### Table of density of states near the Fermi level and surface energy for films with (110) faces

Listed below are 12 films with (110) faces together with their density of states near the Fermi level and surface energy, as obtained from calculations with r2SCAN in GPAW 26.7.0.

| crystal | crystal structure | film | DOS within 0.2 eV of the Fermi level (states/eV per atom) | surface energy (J/m²) |
|---|---|---|---|---|
| LiPd2Ge(110) | Heusler | 4.2 Å | 0.41 | 0.9 |
| Si3C(110) | Imm2 | 9.7 Å | 0.15 | 1.6 |
| LiRh2As(110) | Heusler | 10.3 Å | 0.42 | 1.0 |
| TiAlCu2(110) | Heusler | 4.2 Å | 0.85 | 1.9 |
| WMo(110) | CsCl type | 13.3 Å | 0.58 | 3.2 |
| TiNbCu2(110) | P4mm | 6.6 Å | 0.93 | 2.1 |
| Zr2Cu(110) | I4/mmm | 9.0 Å | 1.25 | 1.9 |
| TiH2(110) | fluorite | 13.9 Å | 0.51 | 1.7 |
| TiAu4(110) | I4/m | 13.7 Å | 0.50 | 1.3 |
| WAs(110) | I4_1md | 4.7 Å | 0.41 | 1.1 |
| ZnNi(110) | P4/mmm | 3.8 Å | 0.52 | 1.8 |
| RuMoSi(110) | half-Heusler | 10.2 Å | 0.55 | 2.6 |

Of all crystals listed, Zr2Cu(110) shows the highest density of states near the Fermi level (1.25 states/eV per atom). At the other end of the range stands Si3C(110), with 0.15 states/eV per atom. The data suggest that surface energy and density of states near the Fermi level are linked, in the sense that a higher density of states near the Fermi level is mostly found together with a higher surface energy.

A counterexample is provided by Si3C(110) and LiRh2As(110). The former has the higher surface energy, 1.6 J/m² as opposed to 1.0 J/m², but the lower density of states near the Fermi level, 0.15 states/eV per atom as opposed to 0.42 states/eV per atom. Another case of this kind concerns WMo(110) and Zr2Cu(110). The surface energy of WMo(110), at 3.2 J/m², is higher than the 1.9 J/m² found for Zr2Cu(110). Nevertheless, its density of states near the Fermi level is lower, with 0.58 states/eV per atom compared with 1.25 states/eV per atom. The 3 crystals that contain copper have a mean density of states near the Fermi level of 1.01 states/eV per atom, compared with 0.45 states/eV per atom for the remaining ones.